Data brief: gap between filled and empty levels and maximum atomic spin moment of point defects in crystals that contain oxygen

Using MS2 in VASP, the gap between filled and empty levels and maximum atomic spin moment were calculated for 8 point defects in crystals that contain oxygen, and the results are tabulated below. The geometries used were relaxed with PBE in advance.

```
crystal	crystal structure	defect	gap between filled and empty levels (eV)	max. spin moment of an atom (μB)
LaCr2BO6	R32	Cr-on-La antisite, cell of 40 atoms	1.81	2.69
FeH4Cl2O2	C2/m	25% N	0.74	3.86
KNbO3	P4mm	Nb vacancy, cell of 29 atoms	0.44	0.81
CaZrNb2O8	C2	Nb vacancy (site 1 of 2), cell of 23 atoms	0.11	0.89
SnO2	Cmmm	Sn vacancy (site 2 of 2), −2.4% biaxial strain in the (110) plane, cell of 23 atoms	0.00	0.52
ZrTiPb2O6	Pmm2	8.33% P	0.00	0.29
ScTaO4	I4_1md	Ta vacancy, cell of 35 atoms	0.00	0.86
LiIO3	P6_3	F interstitial, cell of 31 atoms	0.00	0.10
```

As a tendency, a larger gap between filled and empty levels goes with a larger maximum atomic spin moment. Compare the Cr-on-La antisite in LaCr2BO6 with FeH4Cl2O2 with 25% N: the gap between filled and empty levels is 1.81 eV against 0.74 eV, so larger for the Cr-on-La antisite in LaCr2BO6, while the maximum atomic spin moment of the Cr-on-La antisite in LaCr2BO6 is smaller, 2.69 μB against 3.86 μB.